The table below lists the effective electron mass and minimum direct gap of 6 sheets that contain bromine, all calculated with PBE in FLEUR. The geometries entering these calculations come from an earlier relaxation with PBEsol.

| crystal | electron mass (mₑ) | minimum direct gap (eV) |
|---|---|---|
| SnIBr | 0.287 | 2.653 |
| PbIBr | 0.298 | 3.075 |
| PbBr2 | 0.327 | 3.205 |
| CdPbBr4 | 0.535 | 3.486 |
| SrIBr | 0.680 | 4.563 |
| BaIBr | 0.912 | 4.690 |

In this table the order by effective electron mass and the order by minimum direct gap agree completely. The mean effective electron mass is 0.387 mₑ for the 3 crystals that contain lead and 0.626 mₑ for all other crystals in the table.